The table holds 9 crystals of space group Pm. It lists their volume per atom, density and formation energy. UPET 0.3.1 was used to compute these with PET-OMat-S.

| crystal | volume per atom (Å³) | density (g/cm³) | formation energy (eV/atom) |
|---|---|---|---|
| Ni3MoSi2Ge2 | 13.76 | 7.1 | −0.22 |
| In2Cu3PdSn2 | 19.21 | 8.3 | −0.04 |
| Ge2SiN4 | 11.97 | 4.5 | −0.44 |
| HfTaN | 14.33 | 14.4 | −1.13 |
| Ti2NiIrSi4 | 13.99 | 6.8 | −0.46 |
| Zr2HfNbW4Si8 | 15.59 | 9.4 | −0.37 |
| Ti3CoSi4 | 14.07 | 4.6 | −0.57 |
| Ti3WSi2Ge2 | 15.53 | 7.1 | −0.33 |
| CoNi3Si4 | 12.02 | 6.0 | −0.50 |

The volume per atom mostly grows with the density. A few crystals may break this pattern. Compare Ni3MoSi2Ge2 with Ti3CoSi4. The density is higher for Ni3MoSi2Ge2, at 7.1 g/cm³ against 4.6 g/cm³. The volume per atom of Ni3MoSi2Ge2, 13.76 Å³, is nevertheless smaller than that of Ti3CoSi4, 14.07 Å³. Another exception follows from HfTaN and In2Cu3PdSn2. For HfTaN, the density is 14.4 g/cm³. For In2Cu3PdSn2, it is 8.3 g/cm³. So HfTaN has the higher density. The volume per atom of HfTaN, however, is smaller: 14.33 Å³ against 19.21 Å³. The density follows from two numbers. One is the mean atomic mass in u. The other is the volume per atom in Å³. Their ratio times 1.6605 is the density in g/cm³. Of all crystals here, In2Cu3PdSn2 has the largest volume per atom. Its value is 19.21 Å³. The smallest volume per atom is that of Ge2SiN4, at 11.97 Å³.